## Elemental crystals: volume per atom and density

Using VASP 6.6.1 with rSCAN, we computed the volume per atom and density of 8 elemental crystals. The table gives the values.

| crystal | volume per atom (Å³) | density (g/cm³) |
|---|---|---|
| Fe (bcc) | 11.7 | 7.93 |
| Rh (hcp) | 13.8 | 12.39 |
| Re (fcc) | 14.7 | 20.98 |
| Ge (Cmmm) | 18.7 | 6.45 |
| Ge (Cmcm) | 18.8 | 6.43 |
| Sb (I4/mmm) | 27.8 | 7.28 |
| Sn (diamond) | 35.5 | 5.55 |
| Ca (Pm-3m) | 44.0 | 1.51 |

Crystals with a larger volume per atom mostly had a lower density, though not in every case. The trend did not hold for Re and Fe: Re had the larger volume per atom (14.7 Å³, against 11.7 Å³ for Fe), but its density, 20.98 g/cm³, was higher than that of Fe, 7.93 g/cm³. Re came out denser than Fe despite taking more volume per atom. The reason was its higher mean atomic mass, 186.21 u compared with 55.84 u. Of the crystals in the table, Ca had the largest volume per atom (44.0 Å³) and Fe the smallest volume per atom (11.7 Å³).